## Computed volume per atom, density and formation energy for crystals of space group Cm

Below are 13 crystals of space group Cm. The columns give their volume per atom, density and formation energy. These values come from PBEsol calculations in the unnamed code. Mean atomic mass is taken from the formula. It is not part of the computed results.

| crystal | volume per atom (Å³) | mean atomic mass (u) | density (g/cm³) | formation energy (eV/atom) |
|---|---|---|---|---|
| NbVO5 | 13.0 | 31.98 | 4.09 | -2.49 |
| Al6AsN5 | 12.0 | 25.57 | 3.53 | -1.06 |
| Mg2Cd2TeS3 | 25.8 | 62.15 | 4.00 | -0.90 |
| Zn5Se2S3 | 20.4 | 58.10 | 4.73 | -0.76 |
| Al5In2AsP6 | 22.1 | 44.67 | 3.36 | -0.44 |
| AlGa3AsP3 | 20.8 | 50.50 | 4.03 | -0.42 |
| ZnCd2Te3 | 32.0 | 112.17 | 5.83 | -0.38 |
| GeSn2TeSe3 | 26.2 | 96.37 | 6.10 | -0.27 |
| AlGa3Sb3As | 27.2 | 84.54 | 5.17 | -0.16 |
| Ge2BiSb3Te4Se4 | 29.1 | 110.41 | 6.31 | -0.09 |
| ZrHf3Cu2 | 18.4 | 125.63 | 11.36 | -0.08 |
| Ga2SnPbAs2P2 | 21.4 | 84.64 | 6.56 | -0.04 |
| ZrSiGe4Sn2 | 24.7 | 80.91 | 5.43 | 0.06 |

Of all crystals here, ZrHf3Cu2 has the highest density. Its value is 11.36 g/cm³. The lowest density is that of Al5In2AsP6, at 3.36 g/cm³. The mean atomic mass mostly grows with the density. A few crystals may break this pattern. An exception: Ga2SnPbAs2P2 has a density of 6.56 g/cm³, above the 5.83 g/cm³ of ZnCd2Te3. Its mean atomic mass, 84.64 u, is lower than the 112.17 u of ZnCd2Te3. Density is mean atomic mass over volume per atom. The atoms of ZnCd2Te3 are heavier than those of Ga2SnPbAs2P2. But they take up more room, 32.0 Å³ against 21.4 Å³. The larger volume wins. Hence ZnCd2Te3 is the less dense crystal. Another exception follows from NbVO5 and Mg2Cd2TeS3. For NbVO5, the density is 4.09 g/cm³. For Mg2Cd2TeS3, it is 4.00 g/cm³. So NbVO5 has the higher density. The mean atomic mass of NbVO5, however, is lower: 31.98 u against 62.15 u. Split the table by whether the crystals contain aluminium. The 4 that do have a mean density of 4.02 g/cm³. The rest have 6.05 g/cm³. Some of these crystals exist only on paper. Whether all of them can be made is not shown by such calculations.